Using r2SCAN+SOC in VASP, we calculated the Fermi velocity and density of states near the Fermi level of 11 crystals of two elements, and the results are collected in the table below. The structures used here come from an earlier relaxation with r2SCAN, a different method from the one used for the values. The mean atomic mass needs no calculation of this kind, as it follows from the formula alone.

```
crystal  structure  mean atomic mass (u)  mean Fermi velocity (×10⁵ m/s)  DOS within 0.2 eV of the Fermi level (states/eV per atom)
NbW3          Cmmm                161.11                           7.290                                                      0.362
NbW2     CdI2 type                153.53                           7.805                                                      0.414
PtRu       WC type                148.07                           3.580                                                      1.286
AgW      CsCl type                145.86                           3.590                                                      1.182
WMo3          Cmmm                117.92                           7.481                                                      0.536
InPd     CsCl type                110.62                          11.362                                                      0.317
YSe      rock salt                 83.94                           8.583                                                      0.489
YGe           Cmcm                 80.77                           5.001                                                      0.456
AlRu     CsCl type                 64.03                           5.748                                                      0.749
YS       rock salt                 60.48                           9.018                                                      0.439
YO       rock salt                 52.45                           8.617                                                      0.394
```

- PtRu has the highest density of states near the Fermi level in the table, 1.286 states/eV per atom, and InPd the lowest density of states near the Fermi level, 0.317 states/eV per atom.
- A higher density of states near the Fermi level tends to go with a lower Fermi velocity in this table.
- The comparison of YSe with NbW3 goes against the trend. With 0.489 states/eV per atom to 0.362 states/eV per atom, YSe has the higher density of states near the Fermi level, but with 8.583 ×10⁵ m/s to 7.290 ×10⁵ m/s, its Fermi velocity is the higher of the two.
- The same thing happens with WMo3 and YGe, whose densities of states near the Fermi level are 0.536 states/eV per atom and 0.456 states/eV per atom respectively. Despite the higher density of states near the Fermi level, WMo3 ends up with a Fermi velocity of 7.481 ×10⁵ m/s, which is higher than the 5.001 ×10⁵ m/s of YGe.
- Moving one element down its group, the density of states near the Fermi level rises at every step: YO 0.394 states/eV per atom, YS 0.439 states/eV per atom, YSe 0.489 states/eV per atom.